Computed density of states near the Fermi level, distance to the site's neighbours and change in volume per atom of point defects in crystals that contain platinum

The density of states near the Fermi level, distance to the site's neighbours and change in volume per atom shown here were obtained from r2SCAN calculations in the unnamed code for 10 point defects in crystals that contain platinum.

```
crystal      crystal structure                      defect  DOS within 0.4 eV of the Fermi level (states/eV per atom)  mean distance to neighbours (Å)  change in volume (%)
Y2ZnPt                  P4/mmm                      25% Ga                                                        0.5                             3.27                -0.173
In2Pt             antifluorite                    12.5% Sn                                                        0.4                             2.98                 3.224
PaPt3                 P6_3/mmc  Hf-doped, cell of 24 atoms                                                        0.5                             2.89                -1.716
InPt7                    Fm-3m  Ag-doped, cell of 32 atoms                                                        1.0                             2.81                -0.530
Al6Ni3PtRu2             P4/mmm                    8.33% Ge                                                        0.4                             2.75                 0.491
PtRu2                     Immm  Pd-doped, cell of 27 atoms                                                        0.9                             2.74                 0.283
Zn3Al2Pt3                   Pm  Si-doped, cell of 32 atoms                                                        0.3                             2.73                -0.002
AlPt                     P2_13                    12.5% Ga                                                        0.2                             2.63                 0.308
NiPd2PtGe4                  Pm                    6.25% As                                                        0.3                             2.54                 0.434
CoPtSi4                   R-3m  Ni-doped, cell of 24 atoms                                                        0.2                             2.36                 0.515
```

The 3 crystals that contain aluminium had a mean density of states near the Fermi level of 0.3 states/eV per atom, while the mean for the remaining crystals was 0.5 states/eV per atom. I found that a higher density of states near the Fermi level usually went together with a larger distance to the site's neighbours. The trend was broken by Pd-doped PtRu2 and In2Pt with 12.5% Sn: although the density of states near the Fermi level of Pd-doped PtRu2 (0.9 states/eV per atom) was higher than that of In2Pt with 12.5% Sn (0.4 states/eV per atom), its distance to the site's neighbours (2.74 Å) was smaller than that of In2Pt with 12.5% Sn (2.98 Å).